For 17 crystals of space group P1, formation energy and density were calculated with PBEsol, using the unnamed code. The results are tabulated below. The mass column is derived from the formula alone. Some of these crystals exist only on paper. The calculations do not show which of them can be made.

| crystal | mean atomic mass (u) | formation energy (eV/atom) | density (g/cm³) |
|---|---|---|---|
| Ta5NbO15 | 59 | -2.82 | 7.701 |
| TaNbTe5Se3 | 115 | -0.41 | 7.299 |
| Pd3PtTe2Se2S4 | 88 | -0.29 | 6.677 |
| ZnCdHgTe3 | 127 | -0.30 | 6.587 |
| Zn2HgS3 | 71 | -0.47 | 6.228 |
| Pb2BiSb3S6O6 | 71 | -0.69 | 6.165 |
| ZnAg2GeTe2Se2 | 96 | -0.20 | 5.949 |
| Zn4Cd8Te4Se5S3 | 90 | -0.52 | 5.532 |
| In2Cu2TeSeS2 | 78 | -0.37 | 5.524 |
| In4Cu4TeSe3S4 | 75 | -0.39 | 5.462 |
| Zn4Cd8Te4SeS7 | 82 | -0.55 | 5.285 |
| Ga2InB3As2P4 | 47 | 0.02 | 4.533 |
| Si6GeSnC4 | 34 | 0.23 | 4.176 |
| Al2GaSbAsP | 59 | -0.32 | 4.094 |
| Mg2GeSnAs3P | 62 | -0.26 | 4.061 |
| Hf3Si4GeO16 | 41 | -2.83 | 3.892 |
| Ge2SeS3 | 53 | -0.32 | 3.346 |

In this set, formation energy does not follow density in any clear way. The 3 crystals that contain oxygen have a mean formation energy of -2.11 eV/atom. The others average -0.30 eV/atom.